# Calculated band gap, density and mean nearest-neighbour distance of crystals of space group Cmce

The table lists band gap, density and mean nearest-neighbour distance for 11 crystals of space group Cmce. All values were calculated with r2SCAN+rVV10 in VASP.

| crystal | band gap (eV) | density (g/cm³) | mean nearest-neighbour distance (Å) |
|---|---|---|---|
| Te2C | 0.6 | 4.40 | 1.910 |
| GeO | 2.1 | 5.04 | 1.933 |
| CuO | 0.0 | 6.66 | 1.960 |
| Ga | 0.0 | 6.14 | 2.476 |
| SnO | 1.6 | 6.41 | 2.139 |
| Br | 1.6 | 4.35 | 2.360 |
| Se2C | 2.0 | 3.32 | 1.697 |
| CO2 | 7.2 | 1.86 | 1.167 |
| Ag2Te | 0.0 | 8.11 | 2.868 |
| In | 0.0 | 6.71 | 2.841 |
| PbBr2 | 2.8 | 5.64 | 3.038 |

A tendency is seen: as the band gap rises, the density mostly falls. Against this trend, the density of PbBr2 (5.64 g/cm³) is higher than that of Br (4.35 g/cm³), even though the band gap of PbBr2 (2.8 eV) is larger than that of Br (1.6 eV). Averaged over the 3 crystals that contain carbon, the band gap is 3.3 eV. Over the remaining crystals it is 1.0 eV.